Net spin moment per atom and density across crystals of three elements

The net spin moment per atom and density below are computed values. We got them with PBEsol in Quantum ESPRESSO 7.5, for 8 crystals of three elements. The mean atomic mass isn't a calculated result. It follows straight from the formula.

```
crystal          net moment per atom (μB)  density (g/cm³)  mean atomic mass (u)
Mn2CoSb (F-43m)                       1.0              9.4                    73
CoNiO2 (P4/mmm)                       0.8              7.0                    37
TiFeO3 (R-3)                          0.8              5.0                    30
Na2NiO2 (P-3m1)                       0.3              3.3                    27
FeCoB2 (P2_1/m)                       0.3              7.4                    34
Na2CuO2 (P-3m1)                       0.2              4.0                    28
LaNi2Pd3 (Cmmm)                       0.2              9.8                    96
CrPdO2 (C2/m)                         0.0              7.3                    48
```

In this set of crystals, the net spin moment per atom and the density don't show a clear connection. Mean net spin moment per atom: 0.7 μB for the 3 crystals that contain cobalt, 0.3 μB for the others.